## The band gaps of crystals with the cubic perovskite structure

This table collects 9 crystals with the cubic perovskite structure together with their band gaps. The values come from calculations with PBEsol, run in Elk. Keep in mind that the structures were first relaxed with PBE, and only then were the values calculated with another method. The mean atomic mass in the table is not a result of the calculations. It follows directly from the chemical formula.

```
crystal  band gap (eV)  mean atomic mass (u)
PbTiO3             1.6                    61
CaHfO3             3.6                    53
ZrSnO3             1.7                    52
KCdCl3             1.6                    52
MgHfO3             0.8                    50
LiTaO3             2.3                    47
InFeO3             0.0                    44
LaAlO3             3.4                    43
CaTiO3             1.8                    27
```

For this set of crystals, there is no clear link between the band gap and the mean atomic mass. Of all the crystals in the table, CaHfO3 has the largest band gap, 3.6 eV, and InFeO3 has the smallest, 0.0 eV. As a rule, PBEsol gives band gaps that are smaller than measured.